## Calculated density and volume per atom: crystals of space group C2/m

Let me start with what is in the table: 20 crystals of space group C2/m and their density and volume per atom, each value from a Quantum ESPRESSO calculation with PBEsol.

```
crystal	density (g/cm³)	volume per atom (Å³)
NbO2	5.187	13.33
Nb2Co7	9.450	11.68
AgBiO2	8.067	17.95
Ti4Pb2O9F2	6.244	12.33
ZrHfO4	6.571	14.05
Bi	10.729	32.34
ZrNbN2	7.965	11.06
Na3ScIn2S6	3.626	20.45
CoNi2B3	7.459	7.75
Au	19.262	16.98
Hf4TiN5	12.532	11.02
Pb3Te2Se	8.371	31.60
AlIn2Cu3O6	6.117	12.29
Zr6As5C	6.934	18.64
Hf6CN5	13.849	11.52
ZrTi2VC4	5.754	10.32
KCu3S2	4.753	17.11
Zr2HfCN2	9.271	11.97
Cu3Pt	12.952	12.36
Sr6ZnRu2O12	5.783	13.47
```

Of all the crystals here, Bi gives the largest volume per atom, 32.34 Å³, and CoNi2B3 the smallest volume per atom, 7.75 Å³. Knowing the density of one of these crystals wouldn't let us guess its volume per atom with any confidence. Divide the mean atomic mass by the volume per atom and you have the density. In u and Å³, a factor of 1.6605 turns that into g/cm³.